Listed below are the maximum shift of a host atom, outward shift of the neighbours and defect formation energy of 10 phosphorus vacancies, as obtained from calculations at the PET-OMat-S level with UPET.

\begin{tabular}{lrrrrr}
\hline
crystal & crystal structure & defect & max. shift of a host atom (Å) & mean outward shift of neighbours (Å) & defect formation energy (eV) \\
\hline
K4HgP2 & R-3m & P vacancy, cell of 27 atoms & 0.34 & -0.34 & 1.486 \\
In3SbPN & P3m1 & P vacancy, cell of 23 atoms & 0.35 & -0.31 & 1.495 \\
In5SbP4 & R3m & P vacancy (site 1 of 4), cell of 29 atoms & 0.23 & -0.15 & 2.189 \\
GaAlP2 & Cm & P vacancy (site 3 of 6), cell of 35 atoms & 0.12 & -0.11 & 3.625 \\
B2PN & P3m1 & P vacancy, cell of 35 atoms & 0.33 & -0.11 & 2.406 \\
Al6InAs2P5 & Imm2 & P vacancy (site 1 of 5), cell of 27 atoms & 0.63 & -0.08 & 3.840 \\
AlGaIn2P4 & P3m1 & P vacancy (next to 3 Al and 1 In), cell of 31 atoms & 0.65 & -0.06 & 3.353 \\
Zr6P2O & C2/m & P vacancy, cell of 26 atoms & 0.12 & -0.01 & 4.248 \\
Ta2Nb2AsP3 & Cm & P vacancy (site 3 of 3), cell of 23 atoms & 0.07 & 0.01 & 4.361 \\
Ga2BP3 & Cc & P vacancy (site 1 of 3), cell of 35 atoms & 0.47 & 0.45 & 2.700 \\
\hline
\end{tabular}

Crystals with a higher defect formation energy tend to have a larger outward shift of the neighbours as well, although the trend is not without exceptions. One departure from the trend concerns the P vacancy in Al6InAs2P5 and the P vacancy in Ga2BP3. With 3.840 eV against 2.700 eV, the P vacancy in Al6InAs2P5 has the higher defect formation energy, but its outward shift of the neighbours (-0.08 Å) is smaller than that of the P vacancy in Ga2BP3 (0.45 Å). Taking separately the 3 crystals that contain gallium, one finds a mean outward shift of the neighbours of 0.09 Å for them and of -0.14 Å for the rest. Of all entries, the P vacancy in Ga2BP3 has the largest outward shift of the neighbours and the P vacancy in K4HgP2 the smallest outward shift of the neighbours, at 0.45 Å and -0.34 Å respectively. All defects are taken as neutral. Their energies are given for atoms exchanged with the pure elements.